## Calculated distance to the site's neighbours and change in volume per atom for point defects in crystals that contain titanium

This memo covers 15 point defects in crystals that contain titanium. For each one the table gives distance to the site's neighbours and change in volume per atom, as calculated with r2SCAN+D3(BJ) in VASP.

```
crystal     crystal structure                      defect  mean distance to neighbours (Å)  change in volume (%)
TiTe2               CdI2 type  Sb-doped, cell of 27 atoms                            2.931                 3.274
TiS3                   P2_1/m  Sc-doped, cell of 32 atoms                            2.625                 1.578
TiSnSeS3                 P3m1                    5.56% Bi                            2.946                 0.613
ZrTiTeSe3                  Pm  Al-doped, cell of 24 atoms                            2.616                 0.419
TiSnSe3S                   Pm                      25% Sc                            2.671                 0.411
TiMoS4                  P-6m2                      25% Nb                            2.433                 0.382
TiPt3Se7S                  Pm                    7.14% Br                            2.655                 0.303
TiSn2S6                 P-3m1  Sb-doped, cell of 36 atoms                            2.590                 0.214
ZrTiSe2S2                P3m1  As-doped, cell of 24 atoms                            2.541                -0.574
ZrTiS4                  P-3m1                     3.12% P                            2.457                -0.876
TiSn2Se6                P-3m1                      25% In                            2.722                -0.945
TiS2                CdI2 type  Al-doped, cell of 27 atoms                            2.396                -0.969
TiMoSe2S2                P3m1   P-doped, cell of 24 atoms                            2.416                -1.362
HfTiSe2S2                P3m1   P-doped, cell of 24 atoms                            2.542                -2.476
TiPtTe2Se2                 Pm   P-doped, cell of 24 atoms                            2.437                -3.835
```

Sorting by change in volume per atom mostly sorts by distance to the site's neighbours as well: crystals with a larger change in volume per atom generally show a larger distance to the site's neighbours. Compare TiMoS4 with 25% Nb with TiSn2Se6 with 25% In: TiMoS4 with 25% Nb has the larger change in volume per atom, 0.382 % against -0.945 %, and still its distance to the site's neighbours is smaller, 2.433 Å against 2.722 Å. For distance to the site's neighbours, the mean is 2.732 Å across the 4 crystals that contain tin and 2.550 Å across the others. The distance to the site's neighbours is largest for TiSnSeS3 with 5.56% Bi, at 2.946 Å, and smallest for Al-doped TiS2, at 2.396 Å.